We calculate the density and volume per atom of 15 crystals of space group P4/mmm that contain nitrogen with PBE, using the unnamed plane-wave code, and collect the results in the table below.

| crystal | density (g/cm³) | volume per atom (Å³) |
|---|---|---|
| Ti5AlN6 | 5.14 | 9.43 |
| GaN | 6.75 | 10.30 |
| Sc3AlN4 | 4.17 | 10.85 |
| Cr3N | 6.44 | 10.96 |
| Ta3B2N | 12.09 | 13.24 |
| Y3AlN4 | 5.34 | 13.58 |
| SrRuN2 | 6.05 | 14.86 |
| Ga2AsN | 6.24 | 15.18 |
| AlGa3N2 | 3.90 | 18.75 |
| Zn2Si2N | 3.43 | 19.48 |
| Ga2FeN2 | 3.54 | 20.95 |
| Mg3ZrN | 2.74 | 21.62 |
| Zr2BiN2 | 4.69 | 29.69 |
| Ga3Bi2N3 | 4.62 | 30.07 |
| Cs2BN2 | 3.13 | 32.29 |

The density ranges from 2.74 g/cm³ for Mg3ZrN to 12.09 g/cm³ for Ta3B2N. The density and the volume per atom run in opposite directions, with a higher density generally going with a smaller volume per atom. Ga2AsN departs from this trend: its density is higher than that of Sc3AlN4 (6.24 g/cm³ against 4.17 g/cm³), yet its volume per atom is larger (15.18 Å³ against 10.85 Å³). The heavier atoms of Ga2AsN explain why it exceeds Sc3AlN4 in density even though its volume per atom is larger. Its mean atomic mass is 57.09 u, compared with 27.23 u for Sc3AlN4, and density is this mass divided by the volume per atom. Ta3B2N also departs from the trend. It has the higher density (12.09 g/cm³ against 5.14 g/cm³ for Ti5AlN6), yet its volume per atom is larger (13.24 Å³ against 9.43 Å³). Ta3B2N is denser than Ti5AlN6 despite its larger volume per atom. The reason lies in the mean atomic mass, 96.41 u for Ta3B2N against 29.20 u for Ti5AlN6, which more than offsets the extra volume because density equals mean atomic mass over volume per atom.